**Volume per atom, density and band gap of crystals of two elements**

Below, the volume per atom, density and band gap of 8 crystals of two elements are shown. These values were obtained from PBE+U calculations in VASP.

| crystal | structure | volume per atom (Å³) | density (g/cm³) | band gap (eV) |
|---|---|---|---|---|
| WO3 | Cmcm | 14.373 | 6.70 | 1.30 |
| MgB2 | P6/mmm | 9.599 | 2.65 | 0.00 |
| Ta2O5 | C2/m | 18.404 | 5.70 | 3.17 |
| GeO2 | P6_222 | 17.309 | 3.35 | 2.70 |
| NiO | P4_2/mmc | 9.824 | 6.31 | 1.22 |
| MgSe | zinc blende | 26.898 | 3.19 | 2.54 |
| TiO2 | P4_2/nmc | 10.237 | 4.32 | 2.68 |
| Ni3O4 | Fd-3m | 9.143 | 6.23 | 0.00 |

The volume per atom ranges from 9.143 Å³ for Ni3O4 to 26.898 Å³ for MgSe. The volume per atom and the band gap tend to rise together. A larger volume per atom is mostly found with a larger band gap. MgSe is an exception. Its volume per atom is larger than that of GeO2 (26.898 Å³ against 17.309 Å³). Yet its band gap, 2.54 eV, is smaller than that of GeO2, 2.70 eV.